## Maximum gap near the Fermi level and maximum atomic spin moment of point defects in crystals that contain oxygen

The maximum gap near the Fermi level and maximum atomic spin moment given here for 7 point defects in crystals that contain oxygen are calculated values, obtained with HSE06 in VASP 6.6.1.

| crystal | crystal structure | defect | max. gap near the Fermi level (eV) | max. spin moment of an atom (μB) |
|---|---|---|---|---|
| SiO2 | I-42d | 25% Bi | 3.98 | 0.30 |
| ZrO2 | Pca2_1 | Ag-doped, cell of 24 atoms | 2.82 | 0.44 |
| Y2CN2O2 | P6_3/mmc | C vacancy, cell of 41 atoms | 2.77 | 0.53 |
| Ta2O5 | Pmmn | 12.5% Mn | 2.07 | 2.86 |
| HfO2 | P4_2/nmc | 25% Fe | 1.75 | 3.53 |
| Sr2SnO4 | Cmce | P-doped, cell of 28 atoms | 1.37 | 0.31 |
| SnO2 | P4_2/mnm | As-doped, cell of 24 atoms | 1.00 | 0.42 |

Within this set, the maximum gap near the Fermi level gives no clear indication of the maximum atomic spin moment. The largest maximum gap near the Fermi level in the table is found for SiO2 with 25% Bi (3.98 eV), the smallest for As-doped SnO2 (1.00 eV).